For this comparison I took 9 crystals of space group Pmm2 that contain tin and calculated their density and mean nearest-neighbour distance with PBEsol, using SIESTA. The mean atomic mass is not a result of the calculations. I read it off the formula.

| crystal | density (g/cm³) | mean nearest-neighbour distance (Å) | mean atomic mass (u) |
|---|---|---|---|
| AgAu2Sn | 14.0 | 2.91 | 155.1 |
| GeSn2Pb | 6.3 | 2.76 | 129.3 |
| Cu3Au3Sn2 | 12.6 | 2.73 | 127.4 |
| ZnSnBiP | 6.2 | 2.54 | 106.0 |
| Cu2AgSn | 9.5 | 2.71 | 88.4 |
| ZnSnSbP | 5.2 | 2.51 | 84.2 |
| ZnSnAsP | 5.0 | 2.45 | 72.5 |
| VGeSnC | 5.7 | 2.13 | 63.6 |
| Si4Ge3Sn | 4.0 | 2.44 | 56.1 |

The mean nearest-neighbour distances range from 2.13 Å for VGeSnC up to 2.91 Å for AgAu2Sn. The mean nearest-neighbour distance and the mean atomic mass largely move in step: the larger the one, the higher the other, as a rule. Cu2AgSn and ZnSnBiP break the pattern. With 2.71 Å, Cu2AgSn has the larger mean nearest-neighbour distance (against 2.54 Å for ZnSnBiP), while its mean atomic mass of 88.4 u is lower than the 106.0 u of ZnSnBiP.